**Calculated elastic constant C13, Debye temperature, elastic constant C11 and formation energy for crystals of three elements**

The table lists the elastic constant C13, Debye temperature, elastic constant C11 and formation energy of 12 crystals of three elements, calculated with PET-MAD-S 1.6 in UPET.

<table>
<tr><th>crystal</th><th>structure</th><th>C13 (GPa)</th><th>elastic Debye temperature (K)</th><th>C11 (GPa)</th><th>formation energy (eV/atom)</th></tr>
<tr><td>Si7Ge3C4</td><td>R3m</td><td>84.2</td><td>606.68</td><td>201.3</td><td>0.276</td></tr>
<tr><td>Cd6Te5Se</td><td>P-3m1</td><td>35.8</td><td>210.20</td><td>84.4</td><td>−0.447</td></tr>
<tr><td>Ga7As6P</td><td>R3</td><td>29.4</td><td>331.95</td><td>126.8</td><td>−0.452</td></tr>
<tr><td>MoSn3S8</td><td>R-3m</td><td>21.9</td><td>282.41</td><td>68.9</td><td>−0.526</td></tr>
<tr><td>AlGa3P4</td><td>P-4m2</td><td>56.8</td><td>441.02</td><td>153.3</td><td>−0.575</td></tr>
<tr><td>LaGa3Au</td><td>I-4m2</td><td>61.5</td><td>234.75</td><td>130.6</td><td>−0.707</td></tr>
<tr><td>MgHgSe2</td><td>P-6m2</td><td>34.8</td><td>170.84</td><td>81.5</td><td>−0.749</td></tr>
<tr><td>Al6P5N</td><td>P31m</td><td>45.2</td><td>595.37</td><td>176.5</td><td>−0.783</td></tr>
<tr><td>ScInN2</td><td>P-3m1</td><td>94.6</td><td>635.75</td><td>385.6</td><td>−1.081</td></tr>
<tr><td>Ti4CN2</td><td>I4/mmm</td><td>94.9</td><td>780.74</td><td>428.1</td><td>−1.558</td></tr>
<tr><td>HfTiN2</td><td>P-3m1</td><td>173.5</td><td>568.83</td><td>416.4</td><td>−1.928</td></tr>
<tr><td>CaPbF4</td><td>P4/mmm</td><td>53.2</td><td>305.80</td><td>112.6</td><td>−3.410</td></tr>
</table>

A higher elastic constant C11 tends to go with a higher Debye temperature. Cd6Te5Se and MoSn3S8 are an exception. With 84.4 GPa against 68.9 GPa, Cd6Te5Se has the higher elastic constant C11, yet its Debye temperature of 210.20 K is lower than the 282.41 K of MoSn3S8. A further exception: with 130.6 GPa against 112.6 GPa, LaGa3Au has a higher elastic constant C11 than CaPbF4, yet a lower Debye temperature (234.75 K against 305.80 K).